**Crystals of three elements compared by formation energy, Drude plasma energy and product of resistivity and mean free path**

The table below lists the formation energy, Drude plasma energy and product of resistivity and mean free path of 13 crystals of three elements. I calculate all values with r2SCAN in the unnamed code.

```
crystal            formation energy (eV/atom)  Drude plasma energy (eV)  resistivity × mean free path (×10⁻¹⁶ Ω m²)
HfWN (P3m1)                            −0.720                       5.1                                       12.97
InCuSn2 (P4/mmm)                        0.314                       9.2                                        8.13
Sr3GaO (Pm-3m)                         −1.369                       3.0                                       21.75
MgPt2W (P4/mmm)                        −0.518                       6.0                                        9.90
HfV2C3 (P-3m1)                         −0.690                       3.8                                       15.11
TaCuRu2 (Heusler)                      −0.129                       5.4                                        6.59
TaVSi (P4/nmm)                         −0.213                       4.0                                       12.90
TaWMo2 (Cmm2)                          −0.068                       6.8                                        9.45
AlWN2 (P3m1)                           −0.733                       3.4                                       11.84
Nb2CuRu (Cmmm)                         −0.076                       6.0                                        7.94
NbWMo2 (P2/m)                          −0.068                       7.1                                        9.18
AlCu2Ag (P-6m2)                         0.223                       8.2                                        8.10
TiTaSi2 (P4/mmm)                       −0.296                       6.3                                        8.41
```

TaCuRu2 has the smallest product of resistivity and mean free path, 6.59 ×10⁻¹⁶ Ω m², and Sr3GaO the largest, 21.75 ×10⁻¹⁶ Ω m². As a rule, though not a strict one, a crystal with a larger product of resistivity and mean free path has a lower formation energy. Against this tendency, InCuSn2 has a larger product of resistivity and mean free path than TaCuRu2 (8.13 ×10⁻¹⁶ Ω m² against 6.59 ×10⁻¹⁶ Ω m²) and yet a higher formation energy (0.314 eV/atom against −0.129 eV/atom). The mean product of resistivity and mean free path is 7.69 ×10⁻¹⁶ Ω m² among the crystals that contain copper (there are 4) and 12.39 ×10⁻¹⁶ Ω m² among the others.